For 10 crystals of space group P3m1, we calculated the density, minimum direct gap and mean nearest-neighbour distance with r2SCAN, using VASP 6.6.1. The results are collected in the following table. The column with the mean atomic mass needs no calculation, since the formula alone determines it.

| crystal | density (g/cm³) | minimum direct gap (eV) | mean nearest-neighbour distance (Å) | mean atomic mass (u) |
|---|---|---|---|---|
| Si5PbC6 | 5.05 | 1.1 | 1.899 | 35.0 |
| Sc2InBN4 | 4.37 | 1.3 | 1.910 | 33.9 |
| AlIn3N4 | 6.20 | 0.6 | 2.052 | 53.4 |
| Ga2BP3 | 3.88 | 1.2 | 2.162 | 40.5 |
| ZnBeCdSe3 | 5.15 | 1.6 | 2.375 | 70.6 |
| ZnCdHgS3 | 5.56 | 0.9 | 2.442 | 79.1 |
| ZnCd2TeSe2 | 5.54 | 1.0 | 2.587 | 96.0 |
| Al3Ga3Sb5As | 4.80 | 0.4 | 2.609 | 81.2 |
| Cd6Se5S | 5.38 | 1.1 | 2.628 | 91.8 |
| Ca3SiSe | 2.62 | 1.1 | 2.966 | 45.5 |

On the whole, a higher mean atomic mass tends to come with a larger mean nearest-neighbour distance. An exception: ZnCdHgS3 has a mean atomic mass of 79.1 u and Ca3SiSe one of 45.5 u, so the mean atomic mass of ZnCdHgS3 is higher. Even so, the mean nearest-neighbour distance of ZnCdHgS3 (2.442 Å) is smaller than that of Ca3SiSe (2.966 Å).

Bear in mind that some of these crystals exist only on paper, and calculations like these don't show which ones can be made.